For 11 films with (11-20) faces, density of states near the Fermi level and work function were computed using RPBE in SIESTA 5.4.2, and the results are collected below. Before these calculations, all structures had been relaxed using PBE.

<table>
<tr><th>crystal</th><th>crystal structure</th><th>film</th><th>DOS within 0.2 eV of the Fermi level (states/eV per atom)</th><th>work function (eV)</th></tr>
<tr><td>TiMoC(11-20)</td><td>P3m1</td><td>4.5 Å</td><td>0.85</td><td>2.9</td></tr>
<tr><td>TiNb3N4(11-20)</td><td>P-6m2</td><td>5.9 Å</td><td>0.61</td><td>3.4</td></tr>
<tr><td>InPb(11-20)</td><td>R-3m</td><td>3.5 Å</td><td>0.65</td><td>3.5</td></tr>
<tr><td>CoAg(11-20)</td><td>WC type</td><td>5.4 Å</td><td>1.22</td><td>3.8</td></tr>
<tr><td>Co2Pd(11-20)</td><td>CdI2 type</td><td>6.6 Å</td><td>1.05</td><td>4.0</td></tr>
<tr><td>MoP(11-20)</td><td>WC type</td><td>14.6 Å</td><td>0.71</td><td>4.2</td></tr>
<tr><td>CoPdO2(11-20)</td><td>R-3m</td><td>8.6 Å</td><td>0.54</td><td>4.3</td></tr>
<tr><td>TiNiSi4(11-20)</td><td>R-3m</td><td>5.5 Å</td><td>0.58</td><td>4.4</td></tr>
<tr><td>Ni2SeS(11-20)</td><td>P-6m2</td><td>5.4 Å</td><td>0.84</td><td>4.7</td></tr>
<tr><td>NiPtSi(11-20)</td><td>P3m1</td><td>7.8 Å</td><td>0.57</td><td>4.7</td></tr>
<tr><td>Pt(11-20)</td><td>hcp</td><td>5.5 Å</td><td>1.86</td><td>5.3</td></tr>
</table>

The work function ranges from 2.9 eV for TiMoC(11-20) to 5.3 eV for Pt(11-20). Here the work function gives no useful hint about the density of states near the Fermi level. Averaged over the 3 crystals that contain titanium, the work function is 3.6 eV, against 4.3 eV for the rest.